**Results for point defects in crystals that contain hafnium: defect formation energy and density of states near the Fermi level**

The table covers 11 point defects in crystals that contain hafnium. Its columns give the defect formation energy and density of states near the Fermi level. Every value comes from a calculation with PBEsol in Quantum ESPRESSO 7.5.

\begin{tabular}{lrrrr}
\hline
crystal & crystal structure & defect & defect formation energy (eV) & DOS within 0.4 eV of the Fermi level (states/eV per atom) \\
\hline
ZrHfC2 & P4/nmm & Zr-on-Hf antisite, cell of 32 atoms & 0.2 & 0.151 \\
Hf4C3N & R-3m & N-on-C antisite (site 1 of 2), cell of 32 atoms & -2.0 & 0.181 \\
HfNbCN & P-6m2 & N interstitial, cell of 33 atoms & 2.9 & 0.210 \\
Hf3CN2 & P2\_1/m & C interstitial, cell of 25 atoms & 4.6 & 0.213 \\
HfN & NiAs type & N interstitial, cell of 37 atoms & 3.1 & 0.222 \\
ZrHfN2 & P4/mmm & Hf vacancy, cell of 31 atoms & 2.9 & 0.295 \\
ZrHf4N5 & I4/m & N vacancy (next to 5 Hf and 1 Zr), cell of 29 atoms & 3.5 & 0.317 \\
Hf2NbN3 & Immm & N vacancy (site 1 of 2), cell of 29 atoms & 3.0 & 0.331 \\
Hf2NbMoN4 & P-6m2 & Mo vacancy, cell of 31 atoms & 0.5 & 0.393 \\
CaHfAg2Sn4 & P4/mmm & Ca-on-Sn antisite, cell of 32 atoms & -0.3 & 0.430 \\
CaHfZnIr & F-43m & Ca-on-Zn antisite, cell of 32 atoms & 1.8 & 0.580 \\
\hline
\end{tabular}

The defect formation energy is highest for the C interstitial in Hf3CN2 and lowest for the N-on-C antisite in Hf4C3N. The values are 4.6 eV and −2.0 eV. Knowing the density of states near the Fermi level of a crystal in this table says little about its defect formation energy. Each defect is neutral. Its energy assumes that atoms go to or come from the pure elements.